## Point defects in crystals that contain silicon and their maximum atomic spin moment and maximum gap near the Fermi level

The unnamed code was used with r2SCAN+D3(BJ)-ATM for all entries. The table holds maximum atomic spin moment and maximum gap near the Fermi level. It covers 8 point defects in crystals that contain silicon. The crystal structures were relaxed beforehand with PBEsol.

```
crystal	crystal structure	defect	max. spin moment of an atom (μB)	max. gap near the Fermi level (eV)
Zn4SiSnO8	I-4	Li-doped, cell of 28 atoms	0.1	2.49
TiSi2O6	C2	Ga-doped, cell of 36 atoms	0.1	4.58
Li4Cd2SiGeO8	Pm	Li vacancy (site 1 of 2), cell of 31 atoms	0.2	3.19
Mg3ZnSi4N8	P1	N interstitial, cell of 33 atoms	0.2	1.81
ScInSi2O7	C2	Sb-doped, cell of 33 atoms	0.2	2.22
ZrHfSi2O8	Cm	Nb-doped, cell of 36 atoms	0.4	3.19
Si3Ge3N8	P-6	Ge vacancy, cell of 41 atoms	0.7	2.22
SiO2	Ima2	Si vacancy, cell of 35 atoms	0.8	3.76
```

Sort the crystals by maximum atomic spin moment. The maximum gap near the Fermi level then shows no clear order. Ga-doped TiSi2O6 has the largest maximum gap near the Fermi level in the table, at 4.58 eV. The N interstitial in Mg3ZnSi4N8 has the smallest, at 1.81 eV.